**Computed density of states at the Fermi level and elastic constant C11 for crystals of four elements**

Here are 9 crystals of four elements, each with its density of states at the Fermi level and elastic constant C11. The numbers come from calculations with PBEsol, run in the unnamed code.

| crystal | structure | DOS at the Fermi level (states/eV per atom) | C11 (GPa) |
|---|---|---|---|
| GaInSbAs | R3m | 0.099 | 97 |
| NbMnGaCo | F-43m | 0.100 | 352 |
| AlGa3P2N2 | P3m1 | 0.106 | 171 |
| NbMnInCo | F-43m | 0.218 | 313 |
| Ba2HfNbO6 | P4/mmm | 0.232 | 355 |
| Ba2FeHgS4 | P4/mmm | 0.310 | 86 |
| InCuAgPd | F-43m | 0.326 | 135 |
| InFeAgPd | F-43m | 0.673 | 138 |
| MgCoNi2C | P4/mmm | 0.690 | 359 |

In this table, the elastic constant C11 and the density of states at the Fermi level show no clear relation.